**Calculated volume per atom, band gap and bulk modulus for crystals of two elements**

The table below lists the volume per atom, band gap and bulk modulus of 13 crystals of two elements, calculated with PBE+D4 in VASP 6.6.1. The mean atomic mass needed no calculation beyond the formula.

```
crystal    structure  volume per atom (Å³)  band gap (eV)  bulk modulus (GPa)  mean atomic mass (u)
MgBr2      CdI2 type                26.665          4.382                19.4                  61.4
MgCl2      CdI2 type                22.348          5.571                20.6                  31.7
HgTe     zinc blende                35.080          0.000                40.2                 164.1
InSb     zinc blende                34.975          0.000                41.9                 118.3
InSb        wurtzite                34.962          0.000                42.0                 118.3
InAs        wurtzite                28.535          0.000                54.1                  94.9
InP      zinc blende                25.554          0.629                65.5                  72.9
GaAs     zinc blende                22.716          0.478                69.8                  72.3
GaAs       rock salt                18.667          0.000                82.6                  72.3
CdO         P4_2/mnm                17.387          0.000                84.4                  64.2
GaP      zinc blende                20.038          1.576                85.9                  50.3
CdO      zinc blende                16.695          0.000                98.0                  64.2
ZnO         wurtzite                12.112          0.753               136.7                  40.7
```

There was a general trend in the table for the bulk modulus to be lower when the volume per atom was larger. InAs and MgCl2 went against the tendency. The volume per atom was larger for InAs (28.535 Å³) than for MgCl2 (22.348 Å³), while the bulk modulus of InAs (54.1 GPa) was higher than that of MgCl2 (20.6 GPa). The bulk modulus was highest for ZnO (136.7 GPa) and lowest for MgBr2 (19.4 GPa). A similar volume per atom did not mean a similar bulk modulus: MgCl2 had 22.348 Å³ and 20.6 GPa, GaAs (zinc blende) had 22.716 Å³ and 69.8 GPa. Averaged over the 3 crystals that contain oxygen, the bulk modulus was 106.4 GPa. For the remaining crystals the mean was 52.2 GPa.